**Calculated mean nearest-neighbour distance, band gap and Poisson's ratio of crystals of two elements**

This table gives mean nearest-neighbour distance, band gap and Poisson's ratio for 10 crystals of two elements. They were computed in CP2K at the revPBE+D3(BJ) level.

```
crystal    structure  mean nearest-neighbour distance (Å)  band gap (eV)  Poisson's ratio
CdTe     zinc blende                                 2.81          0.820            0.368
AgSe3          Im-3m                                 2.73          0.000            0.358
InN         wurtzite                                 2.18          0.000            0.327
AlSb        wurtzite                                 2.64          1.139            0.277
InTe        P6_3/mmc                                 2.82          0.284            0.267
GaN         wurtzite                                 1.96          1.873            0.260
GaAs     zinc blende                                 2.45          0.538            0.233
MgO        rock salt                                 2.11          4.663            0.161
LuB2          P6/mmm                                 2.09          0.000            0.117
BN          wurtzite                                 1.55          5.293            0.111
```

A higher Poisson's ratio is, as a rule, accompanied by a larger mean nearest-neighbour distance. Compare AgSe3 and InTe: the Poisson's ratio is 0.358 for AgSe3 and 0.267 for InTe, while the mean nearest-neighbour distance is 2.73 Å and 2.82 Å. So the crystal with the higher Poisson's ratio here has the smaller mean nearest-neighbour distance. GaN and MgO also break the tendency: GaN has the higher Poisson's ratio (0.260 against 0.161), yet its mean nearest-neighbour distance is smaller (1.96 Å against 2.11 Å). At 0.368, the Poisson's ratio of CdTe is the highest in the table. The lowest is that of BN, at 0.111.